## Maximum shift of a host atom, defect formation energy and maximum gap near the Fermi level of fluorine interstitials

For 7 fluorine interstitials we compute the maximum shift of a host atom, defect formation energy and maximum gap near the Fermi level with PBEsol, using the unnamed code, and collect the results in the table below.

| crystal | crystal structure | defect | max. shift of a host atom (Å) | defect formation energy (eV) | max. gap near the Fermi level (eV) |
|---|---|---|---|---|---|
| RbKAl2F8 | Cmmm | F interstitial, cell of 25 atoms | 1.307 | 1.10 | 6.18 |
| SiC | wurtzite | F interstitial, cell of 49 atoms | 0.098 | 1.85 | 2.16 |
| ZnGeO3 | R-3 | F interstitial, cell of 41 atoms | 0.255 | 2.29 | 2.06 |
| MgZn2CdS4 | P3m1 | F interstitial, +1.5% biaxial strain in the (0001) plane, cell of 33 atoms | 0.267 | -1.96 | 1.83 |
| AlP | wurtzite | F interstitial, cell of 37 atoms | 0.255 | -2.02 | 1.81 |
| NiF2 | P4_2/mnm | F interstitial, cell of 25 atoms | 0.531 | 3.19 | 0.36 |
| HgTe | P3_221 | F interstitial, +2.25% biaxial strain in the (0001) plane, cell of 25 atoms | 0.396 | -1.53 | 0.35 |

Among these crystals, the F interstitial in NiF2 has the highest defect formation energy, 3.19 eV, and the F interstitial in AlP the lowest, -2.02 eV. We find no clear connection between the defect formation energy and the maximum gap near the Fermi level of these crystals.